## Computed surface energy and net spin moment per atom for a set of films that contain nickel

The table below lists the surface energy and net spin moment per atom of 7 films that contain nickel, calculated with PBE in Quantum ESPRESSO 7.5.

```json
[
  {"crystal": "NiAs2O6(11-20)", "crystal structure": "P-31m", "film": "4.9 Å", "surface energy (J/m²)": 0.902, "net moment per atom (μB)": 0.2},
  {"crystal": "NiPt3(111)", "crystal structure": "Cu3Au type", "film": "4.5 Å", "surface energy (J/m²)": 1.631, "net moment per atom (μB)": 0.4},
  {"crystal": "NiPd(10-10)", "crystal structure": "R-3m", "film": "5.4 Å", "surface energy (J/m²)": 1.683, "net moment per atom (μB)": 0.6},
  {"crystal": "CoNiCu(010)", "crystal structure": "Imm2", "film": "5.4 Å", "surface energy (J/m²)": 2.092, "net moment per atom (μB)": 0.8},
  {"crystal": "FeNi2(110)", "crystal structure": "I4/mmm", "film": "8.9 Å", "surface energy (J/m²)": 2.284, "net moment per atom (μB)": 1.4},
  {"crystal": "FeNiPt(100)", "crystal structure": "Imm2", "film": "4.0 Å", "surface energy (J/m²)": 2.094, "net moment per atom (μB)": 1.5},
  {"crystal": "FeNi(110)", "crystal structure": "P4mm", "film": "3.5 Å", "surface energy (J/m²)": 2.286, "net moment per atom (μB)": 1.8}
]
```

The net spin moment per atom is largest for FeNi(110) (1.8 μB) and smallest for NiAs2O6(11-20) (0.2 μB). There is a tendency for the net spin moment per atom to increase along with the surface energy: crystals with a higher surface energy mostly have a larger net spin moment per atom. One departure from the trend involves FeNi2(110) and FeNiPt(100): FeNi2(110) has the higher surface energy of the two (2.284 J/m² versus 2.094 J/m²) but the smaller net spin moment per atom (1.4 μB versus 1.5 μB). Although CoNiCu(010) and FeNiPt(100) have nearly the same surface energy (2.092 J/m² and 2.094 J/m²), their net spin moment per atom differs markedly (0.8 μB and 1.5 μB).